We consider here 18 films that contain boron, whose work function and density of states near the Fermi level were computed with r2SCAN in GPAW 26.7.0 and are listed in the table that follows. The geometries used here are those obtained from an earlier relaxation with PBEsol.

| crystal | crystal structure | film | work function (eV) | DOS within 0.2 eV of the Fermi level (states/eV per atom) |
|---|---|---|---|---|
| LuNi2B2C(100) | I4/mmm | 5.1 Å | 4.309 | 0.50 |
| ZrBeB(11-20) | – | 8 Å, Be at the surface | 3.777 | 0.45 |
| Zr5Be3Ga2B5(11-20) | – | 8 Å, Ga at the surface | 4.507 | 0.43 |
| RhB(10-10) | NiAs type | 8.7 Å | 4.333 | 0.19 |
| CoReB(100) | Pnma | 5.6 Å | 5.291 | 0.70 |
| BeAlB(110) | half-Heusler | 8.7 Å | 4.601 | 0.09 |
| TiB(001) | Pnma | 9.1 Å | 3.718 | 0.62 |
| Mg3Sc2B10(10-11) | – | 11 Å, Sc at the surface | 3.713 | 0.21 |
| AlB2(11-20) | P6/mmm | 10.5 Å | 4.771 | 0.16 |
| AlBPN(010) | Cm | 4.6 Å | 4.353 | 0.30 |
| Mg3Au2B10(10-11) | – | 11 Å, Au at the surface | 4.566 | 0.15 |
| ScB2(11-20) | – | 11 Å, Sc at the surface | 3.768 | 0.34 |
| CaGeBP(100) | – | 8 Å, Ge at the surface | 3.734 | 0.25 |
| Sc5Hf2B14(11-20) | – | 11 Å, Hf at the surface | 4.130 | 0.39 |
| MgB2(10-11) | – | 11 Å, Mg at the surface | 3.496 | 0.23 |
| ZrB12(001) | Fm-3m | 3.7 Å | 6.064 | 0.41 |
| Mg3Al2B10(10-11) | – | 11 Å, Al at the surface | 4.355 | 0.22 |
| V3B4(100) | Immm | 7.4 Å | 4.588 | 0.39 |

As far as these crystals are concerned, the density of states near the Fermi level and the work function seem to vary independently. The extremes of density of states near the Fermi level are found in CoReB(100) (0.70 states/eV per atom) and BeAlB(110) (0.09 states/eV per atom).